# Fermi velocity and density of crystals that contain gallium

Calculated Fermi velocity and density for 13 crystals that contain gallium. Method RPBE, program VASP 6.6.1.

| crystal | structure | mean Fermi velocity (×10⁵ m/s) | density (g/cm³) |
|---|---|---|---|
| LiGa2 | fluorite | 11.4 | 4.317 |
| AlGaSbN | P-6m2 | 2.9 | 4.478 |
| GaInSbP | P3m1 | 3.4 | 4.780 |
| GaInBiP | P3m1 | 3.3 | 5.723 |
| GaAgSi | half-Heusler | 9.1 | 5.795 |
| GaInTe2 | P4/mmm | 7.6 | 6.119 |
| Cr2GaCo | Heusler | 1.7 | 7.338 |
| AlGaCo2 | P4/mmm | 2.5 | 7.381 |
| GaNi | CsCl type | 6.6 | 8.324 |
| GaAuSi | half-Heusler | 10.1 | 8.406 |
| GaCo | CsCl type | 2.5 | 8.684 |
| Ga2Au | antifluorite | 11.0 | 9.008 |
| Ga2Pt | antifluorite | 9.4 | 9.969 |

Of all entries, Ga2Pt has the highest density and LiGa2 the lowest (9.969 g/cm³ and 4.317 g/cm³). Checked Fermi velocity against density: no clear connection in these data. Mean density: 5.541 g/cm³ for the 3 crystals that contain indium, 7.370 g/cm³ for the others. Whether every crystal listed here can be synthesized is not settled by calculations of this kind, and some are known only on paper.